For 8 crystals of space group Pmn2_1, the density, band gap and lattice parameter a given here were obtained from PBE+D3(BJ) calculations carried out with GPAW 26.7.0.

```
crystal    density (g/cm³)  band gap (eV)   a (Å)
Ga2AsP                4.66          0.980  3.9572
NbBiTe3Se             7.32          0.000  3.7276
SnSeS                 5.29          0.564  3.7503
NbSbTe4               7.35          0.000  3.6546
MoTeSe                7.64          0.000  3.3670
Al2SbAs               4.04          0.861  4.1790
WSe2                  9.29          0.000  3.2856
CuSbCl2F2             4.41          0.959  3.6628
```

There is a general tendency for the density to be lower in crystals whose band gap is larger. Ga2AsP and Al2SbAs go against this: Ga2AsP has the larger band gap of the two (0.980 eV against 0.861 eV), yet its density is higher (4.66 g/cm³ against 4.04 g/cm³). Among the 3 crystals that contain tellurium, the band gap averages 0.000 eV, whereas the others give a mean of 0.673 eV.